**Table of formation energy, mean nearest-neighbour distance, density and band gap for crystals of space group R-3m**

The table lists the formation energy, mean nearest-neighbour distance, density and band gap of 9 crystals of space group R-3m. All values were calculated with LAK in VASP.

```
crystal   formation energy (eV/atom)  mean nearest-neighbour distance (Å)  density (g/cm³)  band gap (eV)
TiVSi2                        -0.135                                2.481              4.1           0.00
Cu5Pt3                        -0.188                                2.666             13.5           0.00
TiTaSi2                       -0.204                                2.562              7.0           0.00
TiNbSi2                       -0.296                                2.562              4.8           0.00
K4CdSb2                       -0.542                                3.218              2.6           1.07
CoAgO2                        -1.051                                2.113              7.6           1.15
CsLuS2                        -2.116                                2.930              5.4           2.66
BaMgC2O6                      -2.408                                1.533              3.8           4.67
ZrHfO4                        -3.805                                2.199              8.3           4.02
```

Sorting by formation energy roughly reverses the order by band gap. Crystals with a higher formation energy mostly have a smaller band gap. One exception is BaMgC2O6. It has a higher formation energy than ZrHfO4 (-2.408 eV/atom against -3.805 eV/atom), but its band gap is larger (4.67 eV against 4.02 eV). 3 crystals in the table contain oxygen. Their mean band gap is 3.28 eV, against 0.62 eV for the rest.